Calculations with PBE in Quantum ESPRESSO 7.5 were carried out for 7 iron-doped crystals that contain oxygen, and the resulting change in volume per atom, distance to the site's neighbours, maximum atomic spin moment and gap between filled and empty levels are collected in the table.

| crystal | crystal structure | defect | change in volume (%) | mean distance to neighbours (Å) | max. spin moment of an atom (μB) | gap between filled and empty levels (eV) |
|---|---|---|---|---|---|---|
| ZrMnO3 | R3c | Fe-doped, cell of 40 atoms | -0.4 | 2.1706 | 4.0 | 0.354 |
| LaCrO3 | R-3c | Fe-doped, cell of 30 atoms | 0.6 | 2.0290 | 3.6 | 0.611 |
| BaZrO3 | cubic perovskite | Fe-doped, cell of 40 atoms | -2.0 | 2.0338 | 3.2 | 0.000 |
| SrTiO3 | cubic perovskite | Fe-doped, cell of 40 atoms | -0.6 | 1.9525 | 3.0 | 0.000 |
| BaTiO3 | R3m | Fe-doped, cell of 35 atoms | -0.3 | 1.8471 | 2.9 | 0.000 |
| LiMnCoO4 | Imma | Fe-doped, cell of 28 atoms | -0.5 | 1.9106 | 2.5 | 0.000 |
| SnO2 | Pa-3 | Fe-doped, cell of 24 atoms | -3.2 | 1.9600 | 1.7 | 0.068 |

Distance to the site's neighbours and maximum atomic spin moment follow each other loosely: the crystals with a larger distance to the site's neighbours are mostly those with a larger maximum atomic spin moment. An exception is found for Fe-doped SnO2 and Fe-doped BaTiO3: Fe-doped SnO2 has the larger distance to the site's neighbours of the two (1.9600 Å against 1.8471 Å), yet its maximum atomic spin moment is smaller (1.7 μB against 2.9 μB). In terms of distance to the site's neighbours, Fe-doped ZrMnO3 comes out on top with 2.1706 Å, and Fe-doped BaTiO3 at the bottom with 1.8471 Å.